For 10 films that contain vanadium, work function and density of states near the Fermi level were calculated with the unnamed plane-wave code at the HSE06 level, and the results are collected below. As input, the calculations used structures previously relaxed with r2SCAN.

```
crystal         crystal structure    film  work function (eV)  DOS within 0.2 eV of the Fermi level (states/eV per atom)
V6Mo(11-20)                   R-3   5.6 Å                 4.2                                                       0.86
V8Au(101)                  I4/mmm  11.6 Å                 3.7                                                       0.78
V4W3(001)                  I4/mmm  10.6 Å                 4.2                                                       0.76
V2In(110)                  I4/mmm   4.5 Å                 4.5                                                       0.73
V8N(100)                 P4_2/mnm  12.9 Å                 4.8                                                       0.72
VIr3(311)              Cu3Au type   4.6 Å                 5.0                                                       0.68
V3Cu2(001)                 I4/mmm  13.7 Å                 4.5                                                       0.62
VMo4Si2Ge(101)             I4/mcm   4.3 Å                 4.4                                                       0.41
TiV2C2(11-20)                R-3m  10.3 Å                 3.3                                                       0.34
VB2(10-11)                 P6/mmm  11.7 Å                 4.5                                                       0.23
```

No clear connection between work function and density of states near the Fermi level appears in these results.